The table below lists the lattice parameter c, density and mean nearest-neighbour distance of 6 crystals of space group P-3m1 that contain carbon, calculated with rVV10 in VASP.

```
crystal     c (Å)  density (g/cm³)  mean nearest-neighbour distance (Å)
Sc2CCl2    8.8518              3.1                                2.450
Ga2CCl2    8.6600              4.4                                2.358
Ti2CCl2    8.6177              3.8                                2.312
InHgB2C2  11.5122              7.5                                2.035
NaHgB2C2  10.4060              6.3                                1.990
LiHgB2C2   9.7508              6.4                                1.926
```

Crystals with a higher density tend to have a smaller mean nearest-neighbour distance. One exception is Ga2CCl2, whose density of 4.4 g/cm³ is higher than the 3.8 g/cm³ of Ti2CCl2, whilst its mean nearest-neighbour distance, 2.358 Å, is larger than 2.312 Å. The largest mean nearest-neighbour distance in the table belongs to Sc2CCl2 and the smallest mean nearest-neighbour distance to LiHgB2C2.